## Calculated surface energy and work function for films with (100) faces

The table below lists the surface energy and work function of 18 films with (100) faces, which I calculated with PBEsol in VASP 6.6.1.

```
crystal         crystal structure    film  surface energy (J/m²)  work function (eV)
HfTa4C5(100)                 C2/m   4.6 Å                   4.15                 4.5
Mn2As(100)                 P4/nmm   3.6 Å                   1.64                 4.2
NaSn2(100)                   Fmmm   9.3 Å                   0.32                 3.4
WMoB2(100)                  I-4m2   4.7 Å                   3.97                 4.5
WMoSi4(100)                  C2/m  15.6 Å                   2.73                 4.5
PdPt4(100)                   C2/m   8.0 Å                   2.18                 5.6
Al4RuMo(100)                 Cmmm   4.5 Å                   1.82                 4.5
Rb2AgPdF6(100)             I4/mmm  12.2 Å                   0.36                 5.4
TiSiGe(100)                  C2/m  20.6 Å                   1.60                 4.2
YCuAs2(100)                P4/nmm   5.8 Å                   1.37                 4.4
MnP(100)                     Pnma  10.3 Å                   2.90                 4.9
ScAu2(100)                 I4/mmm   8.8 Å                   1.79                 4.0
BaLi2Ga2(100)              I4/mmm   4.9 Å                   0.54                 2.5
Te(100)                      Cmmm  11.3 Å                   0.34                 4.7
NiPtGe(100)                  Pmmn   4.2 Å                   1.55                 4.9
CoNiSi2(100)               Pmn2_1   7.8 Å                   2.34                 4.7
CrSnO4(100)                  Cmmm  13.0 Å                   1.14                 7.1
ZrHfN2(100)                  Pmmn   9.4 Å                   2.83                 3.8
```

The surface energy did not follow the work function in any clear way here. I split the table into the 3 crystals that contain molybdenum and the remainder. The mean surface energy was 2.84 J/m² for the first group and 1.67 J/m² for the second.